The density, density of states near the Fermi level and mean nearest-neighbour distance of 9 crystals of space group P6_3/mmc appear in the table that follows. They come from calculations with AM05, carried out in VASP.

```
crystal  density (g/cm³)  DOS within 0.2 eV of the Fermi level (states/eV per atom)  mean nearest-neighbour distance (Å)
TiN                 4.71                                                      0.479                                 2.01
MgVN2               4.78                                                      0.466                                 2.06
Sn                  5.59                                                      0.041                                 2.84
SiGe2               5.63                                                      0.401                                 2.70
VCuO2               6.13                                                      0.538                                 1.89
Nb2AlC              6.49                                                      0.395                                 2.35
Nb2AsC              8.02                                                      0.369                                 2.33
Pd2Si               9.70                                                      0.451                                 2.52
Pt2Si              16.04                                                      0.424                                 2.50
```

As a general tendency, where the density of states near the Fermi level is higher, the mean nearest-neighbour distance is smaller. This does not hold for every pair. Although the density of states near the Fermi level of Pd2Si (0.451 states/eV per atom) is higher than that of Nb2AsC (0.369 states/eV per atom), the mean nearest-neighbour distance of Pd2Si is larger: 2.52 Å against 2.33 Å. No crystal in the table exceeds the mean nearest-neighbour distance of Sn, which is 2.84 Å, and none falls below that of VCuO2, which is 1.89 Å.